This table gathers calculated values of maximum gap near the Fermi level, maximum atomic spin moment and defect formation energy for 6 point defects in crystals that contain bismuth. The calculations used r2SCAN+D3(BJ) and were run in GPAW 26.7.0.

<table>
<tr><th>crystal</th><th>crystal structure</th><th>defect</th><th>max. gap near the Fermi level (eV)</th><th>max. spin moment of an atom (μB)</th><th>defect formation energy (eV)</th></tr>
<tr><td>BiSI</td><td>Pnma</td><td>Bi-on-S antisite, cell of 24 atoms</td><td>0.9</td><td>0.13</td><td>2.152</td></tr>
<tr><td>BiClO</td><td>P4/nmm</td><td>Cl vacancy, cell of 23 atoms</td><td>2.6</td><td>0.05</td><td>3.838</td></tr>
<tr><td>BiTeI</td><td>P3m1</td><td>Bi vacancy, cell of 26 atoms</td><td>1.1</td><td>0.33</td><td>3.435</td></tr>
<tr><td>BiI</td><td>C2/m</td><td>I vacancy (site 1 of 2), cell of 23 atoms</td><td>0.4</td><td>0.11</td><td>1.328</td></tr>
<tr><td>NaBiAsBr</td><td>R3m</td><td>Br vacancy, cell of 27 atoms</td><td>0.5</td><td>0.06</td><td>3.273</td></tr>
<tr><td>BiSBr</td><td>Pnma</td><td>S-on-Br antisite, cell of 24 atoms</td><td>1.4</td><td>0.43</td><td>2.208</td></tr>
</table>

The defect formation energy and the maximum gap near the Fermi level broadly rise together: where the defect formation energy is higher, the maximum gap near the Fermi level is mostly larger. The trend does not hold for the Bi vacancy in BiTeI and the S-on-Br antisite in BiSBr. Although the Bi vacancy in BiTeI has the higher defect formation energy (3.435 eV versus 2.208 eV), its maximum gap near the Fermi level of 1.1 eV is smaller than the 1.4 eV of the S-on-Br antisite in BiSBr. Among these crystals, the Cl vacancy in BiClO has the largest maximum gap near the Fermi level (2.6 eV) and the I vacancy in BiI the smallest (0.4 eV). Defect energies are for neutral defects, with atoms exchanged with the pure elements.